### Band gap, electron affinity, mean nearest-neighbour distance and surface energy of films that contain tellurium

The table below lists the band gap, electron affinity, mean nearest-neighbour distance and surface energy of 14 films that contain tellurium, all calculated with PBE in the unnamed plane-wave code.

```
crystal             crystal structure    film  band gap (eV)  electron affinity (eV)  mean nearest-neighbour distance (Å)  surface energy (J/m²)
CdHgTeS(11-20)                   P3m1   6.7 Å            1.3                    4.27                                 2.58                  0.115
SnPbTe2(010)                     C2/m   9.2 Å            0.6                    3.88                                 3.03                  0.202
Cd2TeSe(11-20)                    R3m   4.5 Å            1.9                    3.67                                 2.65                  0.168
GeSnTeSe(11-20)                   R3m  10.6 Å            0.5                    4.12                                 2.70                  0.272
Al2TeC(11-20)                     R3m   7.2 Å            0.8                    3.86                                 2.10                  0.452
Mg4TeSe3(11-20)                   R3m   4.3 Å            2.9                    3.24                                 2.54                  0.318
CaTiTeO2(11-20)                  P3m1   3.7 Å            1.6                    3.10                                 2.09                  0.261
CdTe(10-10)                  wurtzite  16.2 Å            1.1                    4.22                                 2.83                  0.182
SnPb4Te2S3(010)                  I4mm  12.5 Å            0.5                    3.48                                 2.86                  0.042
Mg2Cd2TeSe3(11-20)               P3m1   8.8 Å            1.9                    3.98                                 2.61                  0.259
Ga2TeS2(100)                   I4_1md  14.5 Å            1.8                    3.51                                 2.38                  0.410
Zn2Cd2Te3Se(11-20)                R3m  11.1 Å            1.3                    4.04                                 2.65                  0.211
K2SiPbTe4(010)                   C2/m   6.3 Å            0.2                    3.34                                 2.90                  0.110
CdHg4TeSe4(010)                  Imm2   6.7 Å            0.6                    4.57                                 2.67                  0.168
```

A larger mean nearest-neighbour distance mostly comes with a smaller band gap in this table, though not in every case. Counterexample: Cd2TeSe(11-20), mean nearest-neighbour distance 2.65 Å, band gap 1.9 eV, against Al2TeC(11-20), mean nearest-neighbour distance 2.10 Å, band gap 0.8 eV. The mean nearest-neighbour distance is larger for Cd2TeSe(11-20), the band gap larger. Splitting the table, the 3 entries that contain lead come out at a mean band gap of 0.4 eV, compared with 1.4 eV for the remainder.